The table lists the mean nearest-neighbour distance and Fermi velocity of 8 crystals that contain sulfur. All values were calculated with LDA in VASP. We cannot tell from these calculations whether every crystal here can be made. Some are only on paper.

| crystal | mean nearest-neighbour distance (Å) | mean Fermi velocity (×10⁵ m/s) |
|---|---|---|
| WS3 (ReO3 type) | 2.3083 | 5.63 |
| MoS2 (R-3m) | 2.3999 | 4.19 |
| PtSeS (P3m1) | 2.4335 | 4.17 |
| LaS (NiAs type) | 2.9192 | 3.81 |
| Ti2SeS (Pmm2) | 2.4652 | 2.23 |
| NaTiSeS (Pmm2) | 2.4250 | 1.53 |
| KTiSeS (Pmm2) | 2.5050 | 1.36 |
| RbTiSeS (Pmm2) | 2.5383 | 1.35 |

The highest Fermi velocity belongs to WS3, with 5.63 ×10⁵ m/s. The lowest Fermi velocity belongs to RbTiSeS, with 1.35 ×10⁵ m/s. Crystals with a higher Fermi velocity mostly have a smaller mean nearest-neighbour distance. This is a trend, not a strict rule. Compare LaS with NaTiSeS. The Fermi velocity is higher for LaS (3.81 ×10⁵ m/s) than for NaTiSeS (1.53 ×10⁵ m/s). But the mean nearest-neighbour distance of LaS (2.9192 Å) is larger than that of NaTiSeS (2.4250 Å). We can follow one element down its group: NaTiSeS 1.53 ×10⁵ m/s, KTiSeS 1.36 ×10⁵ m/s, RbTiSeS 1.35 ×10⁵ m/s. The Fermi velocity drops from each crystal to the next.